# Table of defect formation energy and maximum gap near the Fermi level for point defects in crystals that contain aluminium

For 10 point defects in crystals that contain aluminium, the table gives the defect formation energy and maximum gap near the Fermi level as calculated with PBE. The calculations were run in Quantum ESPRESSO.

| crystal | crystal structure | defect | defect formation energy (eV) | max. gap near the Fermi level (eV) |
|---|---|---|---|---|
| Al2GaInO6 | R3 | Ga-on-In antisite, cell of 40 atoms | -0.7 | 2.926 |
| AlGa2InO6 | Cm | In-on-Ga antisite (6-fold site), cell of 30 atoms | 0.6 | 2.219 |
| Al5GaN6 | Cm | O interstitial, cell of 37 atoms | 1.5 | 3.291 |
| CaAlF5 | C2/c | O interstitial, cell of 29 atoms | 2.9 | 3.305 |
| Sc4AlN5 | R-3m | N vacancy (site 2 of 3), cell of 39 atoms | 3.5 | 0.255 |
| AlAs | wurtzite | As vacancy, cell of 47 atoms | 4.1 | 0.928 |
| Al3GaO6 | Cm | O vacancy (site 5 of 6), cell of 29 atoms | 5.1 | 3.143 |
| MgAl4CdO8 | F-43m | O vacancy (next to 3 Al and 1 Mg), cell of 27 atoms | 6.5 | 1.778 |
| Al3Ga2InN6 | Cm | Al vacancy (site 2 of 3), cell of 23 atoms | 8.7 | 0.877 |
| MgZnAl4O8 | F-43m | Al vacancy, cell of 27 atoms | 11.4 | 3.593 |

The two ends of the defect formation energy column are the Al vacancy in MgZnAl4O8, whose value of 11.4 eV is the highest, and the Ga-on-In antisite in Al2GaInO6, whose value of -0.7 eV is the lowest. Knowing the maximum gap near the Fermi level of a crystal in this set says little about its defect formation energy.